A look at band gaps in crystals that contain sulfur

For 16 crystals that contain sulfur, we calculated the band gaps. The calculations used B3PW91 and were carried out in PySCF 2.15.1. The geometries used here were relaxed in advance with PBE+D3(BJ). The mean atomic mass is not a computed result. It follows directly from each formula.

```
crystal    structure  mean atomic mass (u)  band gap (eV)
InS            P-6m2                  73.4           1.88
SnSeS           P2/m                  76.6           1.80
GeS2           I-42d                  45.6           3.62
WS2         P6_3/mmc                  82.7           1.86
MoSeS            R3m                  69.0           1.62
WMoSe2S2       P-6m2                  83.6           1.40
ZrSeS           P3m1                  67.4           1.48
In2Se2S         P3m1                  83.9           0.96
SnSeS         P2_1/m                  76.6           1.70
WMoS4          P-6m2                  68.0           1.81
GeS2        P4_2/nmc                  45.6           2.50
WSeS          P6_3mc                  98.3           1.74
MoSeS         P6_3mc                  69.0           1.64
BiSbS3           R3m                  85.4           1.20
Al4Te2SeS       P3m1                  59.3           1.97
HfSeS          P-3m1                  96.5           1.31
```

Of all the crystals here, GeS2 (I-42d) has the largest band gap, at 3.62 eV. In2Se2S has the smallest, at 0.96 eV. The mean atomic mass and the band gap mostly pull in opposite directions. A higher mean atomic mass usually comes with a smaller band gap. Compare WS2 with ZrSeS. The mean atomic mass is 82.7 u for WS2 and 67.4 u for ZrSeS. The band gap is 1.86 eV for WS2 and 1.48 eV for ZrSeS. So WS2 has the higher mean atomic mass but the larger band gap. WSeS and WMoSe2S2 also go against the trend. WSeS has the higher mean atomic mass, at 98.3 u against 83.6 u. Yet its band gap of 1.74 eV is larger than the 1.40 eV of WMoSe2S2. The 10 crystals that contain selenium have a mean band gap of 1.56 eV. The others average 2.15 eV.